The effective electron mass and minimum direct gap below are computed values. We got them with r2SCAN+D3(BJ) in the unnamed code, for 10 sheets that contain gallium.

```
crystal              form  electron mass (mₑ)  minimum direct gap (eV)
Ga2SnI6      single layer               0.617                    2.795
GaS              4 layers               0.496                    2.477
Ga2SeS       single layer               0.327                    2.703
GaTeCl       single layer               0.309                    2.896
Ga4Se3S      single layer               0.278                    2.635
GaInS2       single layer               0.229                    2.526
ZnGa2S4      single layer               0.211                    1.879
GaIn3Se3S        2 layers               0.183                    1.619
Ga3In3TeSe5      2 layers               0.179                    1.601
Ga2TeSe      single layer               0.171                    1.745
```

The minimum direct gap runs from 1.601 eV for Ga3In3TeSe5 up to 2.896 eV for GaTeCl. Now compare the minimum direct gap with the effective electron mass. A larger minimum direct gap mostly comes with a larger effective electron mass.

Here's an exception. The minimum direct gap of GaTeCl, 2.896 eV, is larger than the 2.477 eV of GaS. Even so, the effective electron mass of GaTeCl is smaller: 0.309 mₑ, where GaS has 0.496 mₑ. There are 3 crystals here that contain indium. On average their minimum direct gap is 1.915 eV, against 2.447 eV for the remaining ones.